Longitudinal speed of sound and bulk modulus of crystals of space group C2/m

This page collects the calculated longitudinal speed of sound and bulk modulus of 14 crystals of space group C2/m, obtained with PBE in GPAW.

| crystal | longitudinal speed of sound (km/s) | bulk modulus (GPa) |
|---|---|---|
| K5Br2Cl3 | 3.473 | 16 |
| LiPSe2 | 3.074 | 18 |
| Ca4TeCI2 | 3.633 | 27 |
| Na3Ag2Cl5 | 3.585 | 30 |
| Ca4SeCI2 | 4.091 | 33 |
| Ca4CSI2 | 4.416 | 37 |
| KYC4 | 4.936 | 40 |
| Li2ScBiS4 | 4.333 | 43 |
| BaSrCd4As4 | 3.702 | 46 |
| Pb6SeS5 | 3.499 | 52 |
| Si | 8.343 | 81 |
| Na2ZnGeO4 | 6.357 | 109 |
| AlInCu2O4 | 6.116 | 141 |
| Cu2PdPt | 4.510 | 173 |

Crystals with a higher longitudinal speed of sound mostly have a higher bulk modulus as well. Ca4SeCI2 and Pb6SeS5 are an exception. With 4.091 km/s against 3.499 km/s, Ca4SeCI2 has the higher longitudinal speed of sound, yet its bulk modulus of 33 GPa is lower than the 52 GPa of Pb6SeS5. Mean longitudinal speed of sound: 3.555 km/s for the 3 crystals that contain selenium, 4.855 km/s for the others. Of all entries, Si has the highest longitudinal speed of sound (8.343 km/s) and LiPSe2 the lowest longitudinal speed of sound (3.074 km/s).